Crystals of four elements: maximum atomic spin moments

Below are calculated values of maximum atomic spin moments for 14 crystals of four elements. The calculations used WC in FLEUR MaX-R8.1. The geometries used here come from an earlier relaxation with PBE. Mean atomic masses are taken from the formulas.

\begin{tabular}{lrrr}
\hline
crystal & structure & mean atomic mass (u) & max. spin moment of an atom (μB) \\
\hline
Sr2CdReO6 & Fm-3m & 56.99 & 0.545 \\
LuAg2RuO4 & C2/m & 69.47 & 0.626 \\
VCo3NiMo & C2 & 63.73 & 0.740 \\
V2CoNi3Sn2 & Pn-3m & 71.79 & 0.792 \\
CoNi2PtB2 & Fmm2 & 65.50 & 0.879 \\
Ti2Ta2Co5Ni & P4/mmm & 81.10 & 0.968 \\
TiCoCuRu & P4mm & 67.85 & 1.092 \\
Cd3CoAgAu3 & P4mm & 136.87 & 1.489 \\
Co2NiPdPt2 & C2/m & 112.19 & 1.964 \\
CoNiPdPt & P4mm & 104.78 & 1.976 \\
LiScFe2O4 & P4/mmm & 28.45 & 2.490 \\
Fe4Co3Ni3Pd2 & P321 & 65.76 & 2.772 \\
Mn6GaAuC2 & P4/mmm & 62.03 & 2.836 \\
MgMnSeS & Pmm2 & 47.57 & 4.281 \\
\hline
\end{tabular}

The maximum atomic spin moment and the mean atomic mass show no clear relation in this table.